Results for crystals that contain lanthanum: Debye temperature, Young's modulus, heat capacity at 300 K and mean nearest-neighbour distance

For each of 16 crystals that contain lanthanum, the table gives the Debye temperature, Young's modulus, heat capacity at 300 K and mean nearest-neighbour distance as calculated with PBEsol in VASP 6.6.1.

```
crystal      structure  elastic Debye temperature (K)  Young's modulus (GPa)  isobaric heat capacity at 300 K (J/(K·mol of atoms))  mean nearest-neighbour distance (Å)
CaLa3       Cu3Au type                          168.7                  37.84                                                  25.8                                3.680
LaY3S4           Pm-3m                          352.5                 116.76                                                  23.7                                2.779
La4Se3S          Pm-3m                          269.1                  97.62                                                  24.7                                2.984
LaCu              Pnma                          167.8                  40.31                                                  25.4                                2.756
La4P3S           Pm-3m                          332.1                 120.64                                                  23.9                                2.966
LaGa2           P6/mmm                          335.9                 135.30                                                  24.8                                2.744
LaPt              Cmcm                          169.9                  67.61                                                  25.5                                3.004
LaRu2P2         I4/mmm                          399.2                 189.32                                                  22.8                                2.495
La2BiSb         P4/mmm                          204.7                  75.41                                                  24.8                                3.251
LaYRu4Si4         Cmmm                          428.4                 205.47                                                  22.6                                2.530
La2PSe          P4/mmm                          300.9                 112.22                                                  24.4                                2.993
SrLaCu4Si4        Cmmm                          432.6                 164.25                                                  23.5                                2.557
LaI3            P6_3/m                          149.3                  33.25                                                  25.3                                3.273
La3AlN           Pm-3m                          309.3                 112.45                                                  24.1                                2.721
LaNi2B2C        I4/mmm                          469.6                 187.51                                                  19.6                                1.887
La3InN           Pm-3m                          285.0                 112.96                                                  24.4                                2.742
```

Where the Debye temperature is higher, the heat capacity at 300 K is mostly lower. An exception to this is LaGa2. Its Debye temperature (335.9 K) is higher than that of La2PSe (300.9 K), yet its heat capacity at 300 K (24.8 J/(K·mol of atoms)) is higher than the 24.4 J/(K·mol of atoms) of La2PSe. The heat capacity at 300 K is highest for CaLa3 (25.8 J/(K·mol of atoms)) and lowest for LaNi2B2C (19.6 J/(K·mol of atoms)).